# Crystals that contain arsenic: shear modulus and mean nearest-neighbour distance

Calculations with PBEsol in VASP gave shear modulus and mean nearest-neighbour distance for 18 crystals that contain arsenic. The results are listed below.

| crystal | shear modulus (GPa) | mean nearest-neighbour distance (Å) |
|---|---|---|
| GaIn5As3P3 (P3m1) | 30.0 | 2.54 |
| Ga3InAsP3 (P3m1) | 43.0 | 2.39 |
| TaNb3As2P2 (Cm) | 105.3 | 2.54 |
| Ga2InAs2P (Imm2) | 39.1 | 2.45 |
| Tl2Pt10AsP (Pmmm) | 59.1 | 2.55 |
| Ga5As3P2 (Imm2) | 47.1 | 2.39 |
| NbSiAs (P4/nmm) | 101.2 | 2.59 |
| AlBBiAs (R3m) | 46.2 | 2.25 |
| Li4Mg4AsP3 (P-43m) | 41.8 | 2.60 |
| Al3SbAs2 (Cmc2_1) | 34.1 | 2.50 |
| La4AsN3 (Pm-3m) | 59.1 | 2.76 |
| AlGaIn2As2P2 (Pm) | 34.6 | 2.44 |
| Ga3In2As2P3 (R3m) | 38.4 | 2.42 |
| Al6Sb3AsP2 (Cm) | 34.4 | 2.46 |
| La3YAs4 (Pm-3m) | 43.8 | 3.01 |
| K2NiAs2 (Cmcm) | 13.2 | 2.71 |
| AlBAsN (Pmc2_1) | 67.6 | 1.80 |
| Al3In3SbAs3P2 (P31m) | 31.4 | 2.49 |

In this table, the shear modulus does not follow the mean nearest-neighbour distance in any clear way. TaNb3As2P2 and Tl2Pt10AsP almost match in mean nearest-neighbour distance (2.54 Å, 2.55 Å). In shear modulus they differ clearly (105.3 GPa, 59.1 GPa). The shear modulus is highest for TaNb3As2P2 (105.3 GPa) and lowest for K2NiAs2 (13.2 GPa).